## The density and mean nearest-neighbour distance of crystals that contain zirconium

What follows is a table of 7 crystals that contain zirconium with their density and mean nearest-neighbour distance, each value calculated with PET-MAD-S 1.6 in UPET.

\begin{tabular}{lrrr}
\hline
crystal & structure & density (g/cm³) & mean nearest-neighbour distance (Å) \\
\hline
K2ZrWSe6 & P4/mmm & 5.1 & 2.7305 \\
ZrHfSi4 & Pmma & 6.4 & 2.5618 \\
ZrVMoSi6 & P2 & 5.4 & 2.5174 \\
Zr2NbC3 & Immm & 7.0 & 2.2908 \\
ZrHfN2 & Pmmn & 10.5 & 2.2664 \\
ZrTaC2 & P-6 & 9.1 & 2.1576 \\
ZrHf3O8 & I-42m & 9.4 & 2.0604 \\
\hline
\end{tabular}

The density and the mean nearest-neighbour distance broadly run against each other here, so that a higher density usually comes with a smaller mean nearest-neighbour distance. An example that does not follow the pattern is ZrHfSi4, whose density of 6.4 g/cm³ exceeds the 5.4 g/cm³ of ZrVMoSi6, while the mean nearest-neighbour distance of ZrHfSi4 (2.5618 Å) is larger than that of ZrVMoSi6 (2.5174 Å). The largest mean nearest-neighbour distance belongs to K2ZrWSe6 and the smallest mean nearest-neighbour distance belongs to ZrHf3O8, with values of 2.7305 Å and 2.0604 Å.